## Mean nearest-neighbour distance and surface energy across films with (110) faces

What we had here were 10 films with (110) faces, and for each of them we calculated the mean nearest-neighbour distance and surface energy with SevenNet-l3i5, using SevenNet.

| crystal | crystal structure | film | mean nearest-neighbour distance (Å) | surface energy (J/m²) |
|---|---|---|---|---|
| VPtSi(110) | half-Heusler | 4.1 Å | 2.4769 | 1.518 |
| MgF2(110) | rutile | 9.8 Å | 1.9730 | 0.591 |
| Cr2In(110) | I4/mmm | 8.5 Å | 2.4722 | 1.605 |
| W(110) | bcc | 6.8 Å | 2.6536 | 3.255 |
| LiCl(110) | rock salt | 3.6 Å | 2.3156 | 0.222 |
| WSi2(110) | I4/mmm | 6.8 Å | 2.5228 | 1.712 |
| AlNi(110) | CsCl type | 8.0 Å | 2.4662 | 1.484 |
| NiCu2(110) | fluorite | 9.4 Å | 2.3572 | 1.226 |
| AlN(110) | rock salt | 21.5 Å | 1.9922 | 2.991 |
| ZnO(110) | zinc blende | 6.5 Å | 1.9325 | 0.880 |

On the whole, mean nearest-neighbour distance and surface energy moved together here. Where the mean nearest-neighbour distance was larger, the surface energy was mostly higher. An exception we marked was VPtSi(110). Its mean nearest-neighbour distance of 2.4769 Å was larger than the 1.9922 Å of AlN(110), but its surface energy of 1.518 J/m² came out lower than the 2.991 J/m² of AlN(110). MgF2(110) and AlN(110) had nearly the same mean nearest-neighbour distance, 1.9730 Å and 1.9922 Å, but clearly different surface energies, 0.591 J/m² and 2.991 J/m².